The table below gives density, minimum direct gap and volume per atom for 10 crystals of space group R-3m that contain nitrogen, calculated with LDA using SIESTA 5.4.2. The column with the mean atomic mass was not calculated. It is simply worked out from the chemical formula.

\begin{tabular}{lrrrr}
\hline
crystal & density (g/cm³) & minimum direct gap (eV) & mean atomic mass (u) & volume per atom (Å³) \\
\hline
HfIN & 9.0 & 2.05 & 106.47 & 19.7 \\
MgHfN2 & 8.8 & 2.26 & 57.70 & 10.9 \\
GaInN2 & 8.2 & 0.51 & 53.14 & 10.8 \\
GaAlN2 & 5.9 & 2.74 & 31.18 & 8.7 \\
Sc3InN4 & 5.6 & 1.58 & 38.21 & 11.3 \\
MgZrN2 & 5.3 & 2.02 & 35.89 & 11.2 \\
Sc3GaN4 & 5.1 & 1.46 & 32.58 & 10.5 \\
ZrNCl & 4.7 & 2.06 & 46.89 & 16.6 \\
MgTiN2 & 4.4 & 1.41 & 25.05 & 9.5 \\
SrCN2 & 3.2 & 4.20 & 31.91 & 16.4 \\
\hline
\end{tabular}

Across the table, a higher mean atomic mass tends to go with a higher density. ZrNCl and GaAlN2 go against this tendency. ZrNCl has the higher mean atomic mass of the two (46.89 u against 31.18 u), yet its density (4.7 g/cm³) is lower than that of GaAlN2 (5.9 g/cm³). The lower density of ZrNCl comes from the space its atoms occupy. Its volume per atom is 16.6 Å³, while for GaAlN2 it is 8.7 Å³, and this outweighs the heavier atoms of ZrNCl.

Keep in mind that LDA usually underestimates volumes slightly. The densities are therefore a little too high.